Computed effective electron mass, elastic constant C13, elastic constant C12 and elastic constant C11 for crystals that contain hafnium

For 9 crystals that contain hafnium, the effective electron mass, elastic constant C13, elastic constant C12 and elastic constant C11 were calculated with LDA, using VASP 6.6.1. The results are given in the following table.

| crystal | electron mass (mₑ) | C13 (GPa) | C12 (GPa) | C11 (GPa) |
|---|---|---|---|---|
| BaCaHf2O6 (P4/mmm) | 0.455 | 82 | 90.2 | 391 |
| Ba3ZrHf2O9 (P4/mmm) | 0.490 | 89 | 88.7 | 371 |
| Hf2AgIrSn2 (R3m) | 0.436 | 92 | 100.4 | 235 |
| Sr2HfTiO6 (P4mm) | 0.603 | 98 | 133.3 | 331 |
| HfSiC2 (P3m1) | 0.325 | 140 | 106.8 | 299 |
| HfGeO4 (I-4m2) | 0.516 | 151 | 110.2 | 356 |
| ZrHfGe2O8 (I-4m2) | 0.522 | 151 | 88.4 | 399 |
| ZrHfSiGeO8 (I-4m2) | 1.323 | 155 | 84.9 | 422 |
| HfSiO4 (I-4m2) | 1.622 | 165 | 130.6 | 374 |

Of the crystals in the table, HfSiO4 had the largest effective electron mass, at 1.622 mₑ, and HfSiC2 the smallest, at 0.325 mₑ. In most cases, a larger effective electron mass was accompanied by a higher elastic constant C13. This did not hold for Ba3ZrHf2O9 and HfSiC2. The effective electron mass of Ba3ZrHf2O9, 0.490 mₑ, exceeded that of HfSiC2, 0.325 mₑ, but the elastic constant C13 of Ba3ZrHf2O9 was lower, at 89 GPa against 140 GPa.